## Computed gap between filled and empty levels and maximum atomic spin moment for point defects in crystals that contain antimony

The table lists the gap between filled and empty levels and maximum atomic spin moment of 6 point defects in crystals that contain antimony, all calculated with HSE06@PBE in GPAW. The crystal structures had been relaxed with PBE before these calculations.

```
crystal,crystal structure,defect,gap between filled and empty levels (eV),max. spin moment of an atom (μB)
Na3Sb,P6_3/mmc,"Pb-doped, cell of 24 atoms",0.5,0.1
Bi2Sb2Te2SeS3,–,"25% Si, sheet",0.5,0.2
BiSbO4,C2/c,25% Pb,0.8,0.2
Cs3Sb2Br9,P-3m1,"H interstitial, cell of 29 atoms",1.0,0.3
CsSbS2,P2_1/c,12.5% Cl,1.2,0.2
Ta3SbO10,Pm,10% N,2.7,0.3
```

Where the gap between filled and empty levels is larger, the maximum atomic spin moment is usually larger too. Compare CsSbS2 with 12.5% Cl and the H interstitial in Cs3Sb2Br9. Although the gap between filled and empty levels of CsSbS2 with 12.5% Cl is larger (1.2 eV against 1.0 eV), its maximum atomic spin moment (0.2 μB) is smaller than the 0.3 μB of the H interstitial in Cs3Sb2Br9.